Calculated band gap and formation energy of crystals of space group R-3 that contain tungsten

Listed here are the band gap and formation energy of 15 crystals of space group R-3 that contain tungsten, each value calculated with PBEsol in GPAW.

| crystal | band gap (eV) | formation energy (eV/atom) |
|---|---|---|
| TaW6 | 0.000 | −0.05 |
| WMo3O8 | 0.000 | −1.72 |
| Al10CoW | 0.000 | −0.09 |
| Ir3WO8 | 0.000 | −1.12 |
| W3SnO8 | 0.000 | −1.72 |
| Ru3WO8 | 0.000 | −1.28 |
| WSnH2O6 | 2.188 | −1.48 |
| Na2WSnO6 | 2.864 | −2.00 |
| Ba2SrWO6 | 2.983 | −2.80 |
| Ba3WO6 | 3.010 | −2.69 |
| Sr3WO6 | 3.273 | −2.80 |
| Mg3WO6 | 3.293 | −2.57 |
| Li6WO6 | 3.321 | −2.09 |
| Mg6WTeO12 | 3.334 | −2.40 |
| Ca3WO6 | 3.383 | −2.89 |

I find that a higher formation energy usually goes with a smaller band gap here. I note Li6WO6 and Ba2SrWO6 as one departure from the rule. The formation energy of Li6WO6 (−2.09 eV/atom) is higher than that of Ba2SrWO6 (−2.80 eV/atom), and still its band gap, 3.321 eV, is larger than 2.983 eV. One element changes down its group in Mg3WO6 3.293 eV, Ca3WO6 3.383 eV, Sr3WO6 3.273 eV, Ba3WO6 3.010 eV, and the band gap follows no single direction.